Bulk modulus, longitudinal speed of sound and minimum optical phonon frequency of crystals of space group Imm2

PET-MAD-S 1.6 calculations performed in UPET provide the bulk modulus, longitudinal speed of sound and minimum optical phonon frequency of the 9 crystals of space group Imm2 collected here.

| crystal | bulk modulus (GPa) | longitudinal speed of sound (km/s) | min. optical phonon at Γ (cm⁻¹) |
|---|---|---|---|
| GaIn2Sb2As | 56.3 | 3.560 | 44.0 |
| Ge2SnC3 | 163.1 | 7.266 | 155.2 |
| GaB2P3 | 130.8 | 8.575 | 159.9 |
| Al3Sb2As | 55.4 | 4.901 | 67.7 |
| Ti2Mo2CN | 213.3 | 6.920 | 178.7 |
| GaIn2Sb3 | 43.8 | 3.662 | 48.1 |
| Al5As2P3 | 74.0 | 6.751 | 83.0 |
| PdPtBr8 | 27.0 | 2.540 | 22.5 |
| Mg2Hg3Te4Se | 38.8 | 3.006 | 20.7 |

With 8.575 km/s, GaB2P3 has the highest longitudinal speed of sound of all entries, whereas the longitudinal speed of sound of PdPtBr8, 2.540 km/s, is the lowest. Minimum optical phonon frequency and longitudinal speed of sound are positively correlated in this set: crystals whose minimum optical phonon frequency is higher mostly have a higher longitudinal speed of sound. This does not apply to every pair. Ti2Mo2CN has a higher minimum optical phonon frequency than Ge2SnC3 (178.7 cm⁻¹ and 155.2 cm⁻¹) and nevertheless a lower longitudinal speed of sound (6.920 km/s and 7.266 km/s).